I computed the mean nearest-neighbour distance and elastic constant C11 for 13 crystals that contain nickel with PET-OMat-S, using UPET 0.3.1, and collect the results in the following table. The mean atomic mass is not a result of my calculations. It follows directly from the formula.

| crystal | mean nearest-neighbour distance (Å) | mean atomic mass (u) | C11 (GPa) |
|---|---|---|---|
| Ni2HgSn (P-6m2) | 2.625 | 109.17 | 159.2 |
| ZnNiAuPd (F-43m) | 2.652 | 106.87 | 137.8 |
| La3Ni2 (R-3) | 2.854 | 106.82 | 53.2 |
| In4NiAg (P4/mmm) | 2.745 | 104.31 | 90.2 |
| NiCu2Sn (P-6m2) | 2.441 | 76.12 | 96.7 |
| Al2Ni5Pt (R-3m) | 2.435 | 67.81 | 292.1 |
| Ni3PdSiGe (P3m1) | 2.401 | 63.87 | 282.0 |
| Co5Ni2SiGe3 (P-6m2) | 2.334 | 59.82 | 264.1 |
| Co2Ni (I4/mcm) | 2.270 | 58.85 | 200.2 |
| ZrNi6Si3Ge3 (P-6m2) | 2.419 | 57.35 | 223.2 |
| Nb2CoNi2Si4 (P3m1) | 2.374 | 52.72 | 213.6 |
| Al3GaNi4 (P4/mmm) | 2.499 | 48.18 | 196.7 |
| Al4NiCu3 (P4/mmm) | 2.544 | 44.66 | 146.9 |

Among these crystals, the elastic constant C11 of Al2Ni5Pt is highest, at 292.1 GPa, while that of La3Ni2 is lowest, at 53.2 GPa. The elastic constant C11 and the mean nearest-neighbour distance tend to move in opposite directions: where the elastic constant C11 is higher, the mean nearest-neighbour distance is mostly smaller.

I note an exception in Al2Ni5Pt and Co2Ni: Al2Ni5Pt has the higher elastic constant C11 (292.1 GPa, against 200.2 GPa for Co2Ni), while its mean nearest-neighbour distance of 2.435 Å is larger than the 2.270 Å of Co2Ni. I average the elastic constant C11 separately: 256.4 GPa for the 3 crystals that contain germanium, and 158.7 GPa for the rest.